Calculated Young's modulus, Debye temperature and maximum zone-centre phonon frequency without LO shift of crystals of three elements

The table below lists the Young's modulus, Debye temperature and maximum zone-centre phonon frequency without LO shift of 7 crystals of three elements, all calculated with PET-OMAD-S in UPET.

| crystal | structure | Young's modulus (GPa) | elastic Debye temperature (K) | max. phonon at Γ, no LO shift (cm⁻¹) |
|---|---|---|---|---|
| SiSn2Pb5 | R3m | 32 | 127 | 287 |
| ZnPtGe2 | P-3m1 | 37 | 151 | 248 |
| Ga3B2P5 | R3m | 150 | 510 | 713 |
| InAg3Au | R3m | 83 | 205 | 172 |
| BaHfPt2 | Amm2 | 41 | 128 | 150 |
| YInAu2 | Heusler | 71 | 178 | 152 |
| Sc7GaN8 | P-6m2 | 194 | 612 | 675 |

The Debye temperature is highest for Sc7GaN8, at 612 K, and lowest for SiSn2Pb5, at 127 K. Broadly speaking, the crystals with a higher Young's modulus are also those with a higher Debye temperature, though the link is a tendency rather than a rule. One exception is BaHfPt2 compared with ZnPtGe2. Its Young's modulus of 41 GPa exceeds the 37 GPa of ZnPtGe2, while its Debye temperature of 128 K is lower than the 151 K of ZnPtGe2.